**Table of longitudinal speed of sound, formation energy, minimum direct gap and transverse speed of sound for crystals that contain oxygen**

SIESTA 5.4.2 was used to calculate longitudinal speed of sound, formation energy, minimum direct gap and transverse speed of sound at the PBE level for 11 crystals that contain oxygen, and the table reports the values obtained.

| crystal | longitudinal speed of sound (km/s) | formation energy (eV/atom) | minimum direct gap (eV) | transverse speed of sound (km/s) |
|---|---|---|---|---|
| LiBiO3 (R-3) | 3.61 | −1.0893 | 0.9 | 1.8 |
| Rb2MoO4 (spinel) | 4.00 | −2.1535 | 4.3 | 2.2 |
| Ti2SnPbO6 (R-3) | 5.09 | −2.2141 | 2.2 | 2.5 |
| YGaO3 (P3m1) | 5.18 | −2.6667 | 1.1 | 2.9 |
| MgZn2CdO4 (P3m1) | 5.69 | −1.6573 | 0.6 | 2.6 |
| MgHfO3 (R32) | 5.88 | −3.2602 | 4.6 | 3.2 |
| Ba2ScNbO6 (Fm-3m) | 6.71 | −3.2309 | 2.6 | 3.9 |
| Sc2CdO4 (spinel) | 6.73 | −2.9315 | 2.7 | 3.4 |
| MgZnO2 (P-6m2) | 6.90 | −2.0604 | 2.0 | 3.4 |
| KTaO3 (cubic perovskite) | 7.19 | −2.7327 | 2.7 | 4.3 |
| MgZnAl4O8 (F-43m) | 8.83 | −2.8196 | 4.4 | 4.9 |

In general, where the transverse speed of sound is higher, the longitudinal speed of sound is higher too. Ba2ScNbO6 and MgZnO2 deviate from this tendency. Ba2ScNbO6 has the higher transverse speed of sound of the two (3.9 km/s against 3.4 km/s), yet its longitudinal speed of sound is lower than that of MgZnO2 (6.71 km/s against 6.90 km/s).

Of the crystals in the table, 3 contain zinc. Their mean longitudinal speed of sound is 7.14 km/s, compared with 5.55 km/s for the others. The largest value of longitudinal speed of sound is found for MgZnAl4O8, the smallest for LiBiO3. The two values are 8.83 km/s and 3.61 km/s.